### Computed maximum atomic spin moment and gap between filled and empty levels for a set of copper-doped crystals that contain oxygen

What follows is a table of maximum atomic spin moment and gap between filled and empty levels for 20 copper-doped crystals that contain oxygen, computed with Quantum ESPRESSO at the PBE level.

<table>
<tr><th>crystal</th><th>crystal structure</th><th>defect</th><th>max. spin moment of an atom (μB)</th><th>gap between filled and empty levels (eV)</th></tr>
<tr><td>Mg3Zn2O5</td><td>R-3m</td><td>Cu-doped, cell of 40 atoms</td><td>0.59</td><td>0.00</td></tr>
<tr><td>Mg2SnO4</td><td>Imma</td><td>Cu-doped, cell of 28 atoms</td><td>0.60</td><td>0.00</td></tr>
<tr><td>HfTiNi2O6</td><td>R3</td><td>Cu-doped, cell of 40 atoms</td><td>1.58</td><td>0.00</td></tr>
<tr><td>V2Mn2O7</td><td>C2/m</td><td>Cu-doped, cell of 33 atoms</td><td>3.73</td><td>0.00</td></tr>
<tr><td>MgZn2CdO4</td><td>Cm</td><td>Cu-doped, cell of 32 atoms</td><td>0.57</td><td>0.00</td></tr>
<tr><td>ZnBeO2</td><td>I-42d</td><td>Cu-doped, cell of 32 atoms</td><td>0.56</td><td>0.00</td></tr>
<tr><td>Mn3O4</td><td>I4_1/amd</td><td>Cu-doped, cell of 28 atoms</td><td>3.72</td><td>0.00</td></tr>
<tr><td>MgZnGeO4</td><td>Imma</td><td>Cu-doped, cell of 28 atoms</td><td>0.62</td><td>0.00</td></tr>
<tr><td>Zn2Al3GaO8</td><td>R-3m</td><td>Cu-doped, cell of 28 atoms</td><td>0.61</td><td>0.00</td></tr>
<tr><td>Mg3ZnO4</td><td>C2/m</td><td>Cu-doped, cell of 32 atoms</td><td>0.61</td><td>0.08</td></tr>
<tr><td>Mg2ZnCdO4</td><td>P4mm</td><td>Cu-doped, cell of 32 atoms</td><td>0.52</td><td>0.15</td></tr>
<tr><td>AlInCdO4</td><td>Imma</td><td>Cu-doped, cell of 28 atoms</td><td>0.57</td><td>0.16</td></tr>
<tr><td>ZrHfO4</td><td>P2_1</td><td>Cu-doped, cell of 24 atoms</td><td>0.37</td><td>0.22</td></tr>
<tr><td>ZrHf2TiO8</td><td>I-4</td><td>Cu-doped, cell of 48 atoms</td><td>0.98</td><td>0.30</td></tr>
<tr><td>Zn2SiO4</td><td>I-42d</td><td>Cu-doped, cell of 28 atoms</td><td>0.62</td><td>0.37</td></tr>
<tr><td>HfO2</td><td>P4_2/nmc</td><td>Cu-doped, cell of 24 atoms</td><td>0.96</td><td>0.40</td></tr>
<tr><td>Ca3SiO5</td><td>R3m</td><td>Cu-doped, cell of 27 atoms</td><td>0.52</td><td>0.58</td></tr>
<tr><td>Na2ZnGeO4</td><td>C2/m</td><td>Cu-doped, cell of 32 atoms</td><td>0.60</td><td>0.66</td></tr>
<tr><td>MgHfSi2O7</td><td>C2</td><td>Cu-doped, cell of 44 atoms</td><td>0.64</td><td>0.88</td></tr>
<tr><td>MgZnH4O4</td><td>–</td><td>Cu-doped, sheet, cell of 40 atoms</td><td>0.65</td><td>1.00</td></tr>
</table>

There is no evident connection between the gap between filled and empty levels and the maximum atomic spin moment of the crystals listed here.